This entry gives the calculated minimum direct gap and effective electron mass for 13 crystals that contain selenium, obtained with HSE06 in VASP 6.6.1. Unlike the other columns, the mean atomic mass follows directly from the formula, not from the calculations.

```
crystal             minimum direct gap (eV)  electron mass (mₑ)  mean atomic mass (u)
Au2Se (Pn-3m)                         2.737                0.31                157.64
HfSe2 (Pca2_1)                        1.870                0.85                112.14
GaCdSbSe (R3m)                        0.888                0.07                 95.72
Cu2HgSnSe4 (I-4)                      0.428                0.05                 95.28
ZnCd3TeSe2S (Amm2)                    0.909                0.12                 90.03
InCdAgSiSe4 (I-4)                     1.721                0.40                 84.88
Cu2HgSiSe4 (I-42m)                    1.030                0.11                 83.96
ZnInAsSe (R3m)                        0.974                0.08                 83.52
LiInCd2Se4 (I-42m)                    2.098                0.17                 82.81
Cu2AgPSe4 (I-42m)                     1.445                0.14                 72.73
LiCdAgSiSe4 (I-4)                     2.292                0.20                 71.40
ScCuSe2 (I-42d)                       2.420                0.93                 66.61
Na2ZnSnSe3S (Cm)                      1.694                0.21                 62.38
```

The effective electron mass ranges from 0.05 mₑ for Cu2HgSnSe4 to 0.93 mₑ for ScCuSe2. The table shows a tendency for the minimum direct gap to be larger when the effective electron mass is larger. Compared with LiCdAgSiSe4, InCdAgSiSe4 has a larger effective electron mass (0.40 mₑ against 0.20 mₑ) and still a minimum direct gap that is smaller (1.721 eV against 2.292 eV).

Calculations of this kind do not show whether all of these crystals can be made. Some of them exist only on paper.